Calculated net spin moment per atom and mean nearest-neighbour distance for films with (110) faces that contain zinc

Using VASP with PBEsol, we computed the net spin moment per atom and mean nearest-neighbour distance of 7 films with (110) faces that contain zinc. The results are listed in the table.

| crystal | crystal structure | film | net moment per atom (μB) | mean nearest-neighbour distance (Å) |
|---|---|---|---|---|
| GdZn(110) | CsCl type | 5.0 Å | 3.84 | 2.956 |
| Ho2ZnPd(110) | P4/mmm | 5.0 Å | 1.77 | 2.835 |
| MnZn(110) | CsCl type | 6.2 Å | 1.67 | 2.547 |
| Mn2ZnAl(110) | P4/mmm | 7.7 Å | 1.33 | 2.554 |
| ZnFeNi2(110) | Pmmm | 6.1 Å | 0.92 | 2.424 |
| Zn2FeO3(110) | – | 9 Å, Fe at the surface | 0.67 | 2.069 |
| ZnCo2Sn(110) | P4/mmm | 8.6 Å | 0.04 | 2.500 |

I found that a larger net spin moment per atom usually went together with a larger mean nearest-neighbour distance. An exception to this was MnZn(110): its net spin moment per atom (1.67 μB) was larger than that of Mn2ZnAl(110) (1.33 μB), but its mean nearest-neighbour distance (2.547 Å) was smaller than that of Mn2ZnAl(110) (2.554 Å).